# Crystals of three elements: calculated formation energy, volume per atom and density

Below are 6 crystals of three elements. Their formation energy, volume per atom and density come from PBEsol+D4 calculations carried out in the unnamed plane-wave code.

```
crystal,structure,formation energy (eV/atom),volume per atom (Å³),density (g/cm³)
Zn3In2Te6,P3m1,-0.251,29.66,6.064
Au2SbCl,R3m,0.095,24.20,9.453
Au2AsCl,R3m,0.136,21.89,9.566
Au2PCl,R3m,0.072,20.95,9.120
Zn3In2S6,P3m1,-0.735,20.67,4.514
Zn3In2O6,P3m1,-1.511,12.55,6.276
```

Among these crystals, Zn3In2S6 has the lowest density, 4.514 g/cm³, while that of Au2AsCl is highest, 9.566 g/cm³. Crystals with a higher formation energy mostly have a higher density as well. For Zn3In2Te6 and Zn3In2O6, the formation energy is -0.251 eV/atom and -1.511 eV/atom, and the density is 6.064 g/cm³ and 6.276 g/cm³. Here the crystal with the higher formation energy has the lower density, against the tendency. Replacing one element by the next one down its group does not shift the density the same way each time: Au2PCl 9.120 g/cm³, Au2AsCl 9.566 g/cm³, Au2SbCl 9.453 g/cm³.